Crystals that contain phosphorus: transverse speed of sound and elastic constant C12

This table records the transverse speed of sound and elastic constant C12 calculated for 17 crystals that contain phosphorus. UPET was used with PET-OMAD-S+D3(BJ) throughout.

| crystal | structure | transverse speed of sound (km/s) | C12 (GPa) |
|---|---|---|---|
| InPS4 | I-4 | 2.3 | 22.7 |
| In5SbAs2P2 | I-4m2 | 2.1 | 30.9 |
| AlGa2P3 | I-4m2 | 3.5 | 36.1 |
| Al5SbAs2P2 | I-4m2 | 3.2 | 39.9 |
| NaSrIn3P4 | P-43m | 1.8 | 41.8 |
| Ga5As4P | R3m | 2.7 | 47.4 |
| Ga5In2P7 | R3m | 2.9 | 51.7 |
| AlIn2P3 | P3m1 | 2.8 | 52.5 |
| AlGeP | P3m1 | 3.5 | 52.6 |
| Al2AsP | R3m | 3.5 | 54.8 |
| InP | zinc blende | 2.5 | 58.1 |
| GaP | zinc blende | 3.3 | 64.0 |
| AlP | wurtzite | 4.1 | 64.8 |
| Zn2SiGeP4 | I-4 | 3.6 | 69.0 |
| Al3AsPN | P3m1 | 3.4 | 71.8 |
| AlGaPN | P3m1 | 3.6 | 79.7 |
| BP | zinc blende | 6.7 | 94.6 |

No crystal in the table had a transverse speed of sound above that of BP, which was 6.7 km/s, or below that of NaSrIn3P4, which was 1.8 km/s. Where the elastic constant C12 was higher, the transverse speed of sound was usually higher too. One counterexample was InP, whose elastic constant C12 of 58.1 GPa was higher than that of AlGa2P3, at 36.1 GPa. Its transverse speed of sound, 2.5 km/s, was nevertheless lower than the 3.5 km/s found for AlGa2P3. Of the crystals in the table, 6 contain indium. Their transverse speed of sound averaged 2.4 km/s, whereas the others averaged 3.7 km/s.